### Table of shear modulus, elastic constant C12 and volume per atom for crystals that contain bismuth

The table below contains 14 crystals that contain bismuth, together with their shear modulus, elastic constant C12 and volume per atom as calculated in VASP with r2SCAN.

```
crystal      structure  shear modulus (GPa)  C12 (GPa)  volume per atom (Å³)
AlBiO3             R3c                77.61      115.8                  11.0
GaBiSeO6          P312                72.07      139.6                  12.1
YNiBi     half-Heusler                54.14       40.9                  22.4
GdNiBi    half-Heusler                51.21       36.2                  22.8
Sr3BiN           Pm-3m                40.22       20.2                  28.6
YBi          rock salt                36.13       18.8                  31.7
Bi2TeO2         I4/mmm                34.98       68.2                  20.4
BaAgBi        P6_3/mmc                24.71       32.1                  33.5
BaAuBi        P6_3/mmc                24.15       47.9                  33.1
Li3Bi            Fm-3m                23.47       23.5                  19.0
Si3Bi4           P-43m                20.44       31.8                  31.3
AlIn2Bi3          P3m1                19.10       25.5                  36.4
GaInBi2          P-4m2                18.83       19.6                  35.3
RbMgBi          P4/nmm                12.71        7.0                  35.9
```

The shear modulus ranges from 12.71 GPa for RbMgBi to 77.61 GPa for AlBiO3. On the whole, a higher shear modulus goes together with a smaller volume per atom in this table. One exception concerns Sr3BiN and Li3Bi. The shear modulus is higher for Sr3BiN (40.22 GPa) than for Li3Bi (23.47 GPa), while the volume per atom of Sr3BiN, at 28.6 Å³, is larger than that of Li3Bi, at 19.0 Å³. The tendency is also not followed by BaAgBi relative to Si3Bi4. At 24.71 GPa, the shear modulus of BaAgBi is higher than that of Si3Bi4 (20.44 GPa), whereas the volume per atom of BaAgBi, at 33.5 Å³, is larger than that of Si3Bi4, at 31.3 Å³. Averaged over the 3 crystals that contain oxygen, the shear modulus is 61.55 GPa. For the remaining crystals the mean is 29.56 GPa.